For 11 crystals of space group P3m1, the lattice parameter a and maximum zone-centre phonon frequency without LO shift were computed with WC. The program used was GPAW. The table summarises the results.

```
crystal   a (Å)  max. phonon at Γ, no LO shift (cm⁻¹)
Ga3AsP2    3.92                                371.64
Al3As2P    3.97                                426.37
Al3AsP2    3.92                                434.45
ZnHgSe2    4.14                                208.95
AlGaBiSb   4.39                                310.66
AlGaSbP    4.10                                416.98
LiAlS2     3.76                                563.61
ScInO3     3.36                                556.90
HgZnTe2    4.43                                173.98
MgSnN2     3.42                                660.03
Al3P2N     3.61                                665.81
```

The maximum zone-centre phonon frequency without LO shift ranges from 173.98 cm⁻¹ for HgZnTe2 to 665.81 cm⁻¹ for Al3P2N. Broadly speaking, the lattice parameter a decreases as the maximum zone-centre phonon frequency without LO shift increases in this set, so that a higher maximum zone-centre phonon frequency without LO shift generally means a smaller lattice parameter a. The trend does not hold for Al3P2N and ScInO3. Although the maximum zone-centre phonon frequency without LO shift of Al3P2N is higher (665.81 cm⁻¹ compared with 556.90 cm⁻¹), its lattice parameter a of 3.61 Å is larger than the 3.36 Å of ScInO3.